For 9 crystals of space group R-3, the table gives the maximum atomic spin moment and band gap as calculated with HSE06 in the unnamed plane-wave code. One column is not a calculated result: the mean atomic mass, which is fixed by the formula.

```
crystal,max. spin moment of an atom (μB),mean atomic mass (u),band gap (eV)
ZrNiO3,1.8,39.6,4.73
Ba2SrRuSe6,1.8,93.7,0.00
Ba2SrRuS6,1.9,65.6,0.00
CoPtBr6,2.7,91.7,1.94
MnNiF6,2.7,28.5,3.77
CoPtCl6,2.7,58.3,2.66
MnCoF6,2.7,28.5,2.65
CoPtF6,2.7,46.0,3.69
La2MnNiO6,2.8,48.7,2.94
```

The series CoPtF6 3.69 eV, CoPtCl6 2.66 eV, CoPtBr6 1.94 eV replaces one element by the next in its group, and each step lowers the band gap. On the whole, the mean atomic mass is lower where the band gap is larger. The tendency does not hold for CoPtF6 and MnCoF6: CoPtF6 has the larger band gap, 3.69 eV against 2.65 eV, but a higher mean atomic mass, 46.0 u against 28.5 u. Similar band gap does not mean similar mean atomic mass. For CoPtCl6 and MnCoF6 the band gap is 2.66 eV and 2.65 eV, the mean atomic mass 58.3 u and 28.5 u.